We calculate the ionisation energy, energy above the bulk and minimum direct gap of 12 sheets that contain nitrogen with PBE+D3(BJ) in VASP 6.6.1, and the following table reports the results.

| crystal | form | ionisation energy (eV) | energy above the bulk (J/m²) | minimum direct gap (eV) |
|---|---|---|---|---|
| Zr2TiSnN4Cl4 | single layer | 6.6 | 0.24 | 1.385 |
| ZrSnN2Cl2 | single layer | 7.1 | 0.26 | 1.624 |
| ZrNCl | single layer | 6.7 | 0.28 | 2.147 |
| ZrHfN2Cl2 | single layer | 6.7 | 0.29 | 2.296 |
| ZrHf3N4Cl4 | 2 layers | 6.6 | 0.29 | 2.405 |
| TiBrN | 2 layers | 6.2 | 0.30 | 0.597 |
| Sn2BrN | 2 layers | 5.3 | 0.30 | 0.531 |
| NbAlBr2N2 | single layer | 5.5 | 0.36 | 1.983 |
| HfIN | single layer | 5.0 | 0.36 | 2.166 |
| AgNO2 | 5 layers | 6.5 | 0.37 | 1.459 |
| AlB3P2N2 | single layer | 5.3 | 0.38 | 2.311 |
| BiSbN2F2 | single layer | 6.4 | 0.49 | 2.044 |

The ionisation energy and the energy above the bulk largely run against each other: where the ionisation energy is higher, the energy above the bulk is usually lower. Compare AgNO2 with Sn2BrN. The ionisation energy of AgNO2 is higher (6.5 eV against 5.3 eV), while its energy above the bulk is higher (0.37 J/m² against 0.30 J/m²). The energy above the bulk spans a range from 0.24 J/m² for Zr2TiSnN4Cl4 to 0.49 J/m² for BiSbN2F2. Averaged over the 5 crystals that contain chlorine, the energy above the bulk is 0.27 J/m². For the rest of the table it is 0.37 J/m².